For 7 crystals that contain arsenic, the mean nearest-neighbour distance, minimum optical phonon frequency and bulk modulus were calculated in VASP 6.6.1 with PBE, and the table collects the results.

| crystal | mean nearest-neighbour distance (Å) | min. optical phonon at Γ (cm⁻¹) | bulk modulus (GPa) |
|---|---|---|---|
| NaAsF4 (R-3m) | 2.179 | −207 | 57.8 |
| GaInBiAs (Pmm2) | 2.660 | 31 | 40.8 |
| In3SbAsP (Imm2) | 2.682 | 43 | 46.7 |
| GaInAs2 (P-4m2) | 2.554 | 60 | 53.6 |
| Ga3AsPN (P3m1) | 2.207 | 61 | 81.7 |
| AlIn2As2N (I-4m2) | 2.370 | 65 | 70.8 |
| Ga3As2N (I-4m2) | 2.277 | 67 | 79.6 |

As a tendency, crystals with a higher bulk modulus showed a smaller mean nearest-neighbour distance. This did not hold for Ga3As2N and NaAsF4. Ga3As2N had a higher bulk modulus (79.6 GPa, against 57.8 GPa for NaAsF4), and yet its mean nearest-neighbour distance was larger: 2.277 Å against 2.179 Å. For mean nearest-neighbour distance, the extremes were In3SbAsP at 2.682 Å and NaAsF4 at 2.179 Å. Where the table showed a negative phonon frequency, this stood for an imaginary frequency, and the structure was therefore not stable in this form.